Listed here are 7 crystals that contain palladium together with their minimum optical phonon frequency and volume per atom. The values were computed with PET-MAD-S 1.6+D3(BJ) in UPET.

| crystal | min. optical phonon at Γ (cm⁻¹) | volume per atom (Å³) |
|---|---|---|
| LiZrAlPd (F-43m) | 176.44 | 15.64 |
| LiHfAlPd (F-43m) | 164.58 | 15.37 |
| Cs2PdBr6 (Fm-3m) | 48.07 | 32.96 |
| Cs2PdCl6 (Fm-3m) | 71.35 | 29.20 |
| PdO (P4_2/mmc) | 161.74 | 12.35 |
| HfPdSi (Pnma) | 108.84 | 15.77 |
| PdPtTe4 (P2_1/c) | 38.99 | 24.46 |

The data indicate that a smaller volume per atom is usually found alongside a higher minimum optical phonon frequency. LiZrAlPd and PdO do not follow the tendency. The minimum optical phonon frequency is 176.44 cm⁻¹ for LiZrAlPd and 161.74 cm⁻¹ for PdO, so higher for LiZrAlPd, while the volume per atom of LiZrAlPd (15.64 Å³) is larger than that of PdO (12.35 Å³). Of all entries, LiZrAlPd has the highest minimum optical phonon frequency (176.44 cm⁻¹) and PdPtTe4 the lowest (38.99 cm⁻¹).